This table holds surface energy and mean nearest-neighbour distance of 9 films with (110) faces. None of it is measured. I calculated everything with PET-OMAD-S in UPET 0.3.1.

```
crystal         crystal structure    film  surface energy (J/m²)  mean nearest-neighbour distance (Å)
GaInN2(110)                 I-42d   6.8 Å                    1.6                                 1.94
ScInN2(110)                P4/mmm  11.4 Å                    1.0                                 2.23
TiTaC(110)                   Imma   4.3 Å                    2.3                                 2.10
SrGa2CdPd(110)             P4/nmm   6.6 Å                    0.8                                 2.69
Sc3InN4(110)               P4/mmm   4.6 Å                    1.1                                 2.14
LiLu2Pt(110)              Heusler   4.8 Å                    1.1                                 2.78
Cu2AuSn3(110)                C2/m   8.2 Å                    0.9                                 2.60
CdSiAs2(110)                I-42d   8.5 Å                    0.6                                 2.41
Na3Sb(110)                  Fm-3m   5.3 Å                    0.3                                 3.08
```

Crystals with a higher surface energy mostly have a smaller mean nearest-neighbour distance. Compare LiLu2Pt(110) and CdSiAs2(110). The surface energy of LiLu2Pt(110) is higher (1.1 J/m² against 0.6 J/m²), but its mean nearest-neighbour distance, 2.78 Å, is larger than that of CdSiAs2(110), 2.41 Å. The surface energy is highest for TiTaC(110), with 2.3 J/m², and lowest for Na3Sb(110), with 0.3 J/m².